# Calculated gap between filled and empty levels and outward shift of the neighbours of point defects in crystals that contain lithium

This page gathers gap between filled and empty levels and outward shift of the neighbours for 10 point defects in crystals that contain lithium. None of these numbers are measured. They come from PBE calculations run in VASP.

| crystal | crystal structure | defect | gap between filled and empty levels (eV) | mean outward shift of neighbours (Å) |
|---|---|---|---|---|
| LiYO2 | P2_1/c | Li-on-Y antisite, cell of 32 atoms | 0.00 | 0.119 |
| LiTaO3 | R3c | Li-on-Ta antisite, cell of 40 atoms | 0.00 | 0.117 |
| Li6LaYBi4 | P2/m | Y-on-Li antisite (site 3 of 4), cell of 24 atoms | 0.00 | 0.054 |
| Sr2Li2Mg2O5 | P-3m1 | O vacancy (next to 6 Sr), cell of 32 atoms | 0.32 | 0.041 |
| LiHgP | R3m | P vacancy, +3% biaxial strain in the (111) plane, cell of 23 atoms | 0.00 | 0.027 |
| Li5CuSO2 | P4/mmm | S vacancy, cell of 35 atoms | 0.27 | 0.022 |
| Li2TaNbO6 | R3 | Ta-on-Nb antisite, cell of 40 atoms | 3.56 | 0.001 |
| Li2HfF6 | P-31m | Hf-on-Li antisite, cell of 27 atoms | 0.74 | -0.001 |
| LiAuS | Fddd | S vacancy, cell of 23 atoms | 1.73 | -0.053 |
| Ba3Na2SrLi2H12 | P-4m2 | Li-on-Na antisite, cell of 40 atoms | 1.84 | -0.141 |

Among these crystals, the Li-on-Y antisite in LiYO2 has the largest outward shift of the neighbours (0.119 Å) and the Li-on-Na antisite in Ba3Na2SrLi2H12 the smallest (-0.141 Å). Crystals with a larger outward shift of the neighbours tend to have a smaller gap between filled and empty levels, though not in every case.

The tendency does not hold for the Ta-on-Nb antisite in Li2TaNbO6 and the S vacancy in LiAuS. The outward shift of the neighbours of the Ta-on-Nb antisite in Li2TaNbO6 is 0.001 Å and that of the S vacancy in LiAuS is -0.053 Å, but the gap between filled and empty levels of the Ta-on-Nb antisite in Li2TaNbO6 (3.56 eV) is larger than that of the S vacancy in LiAuS (1.73 eV). Crystals that contain oxygen (5 of them) have a mean outward shift of the neighbours of 0.060 Å, whereas the other crystals average -0.023 Å.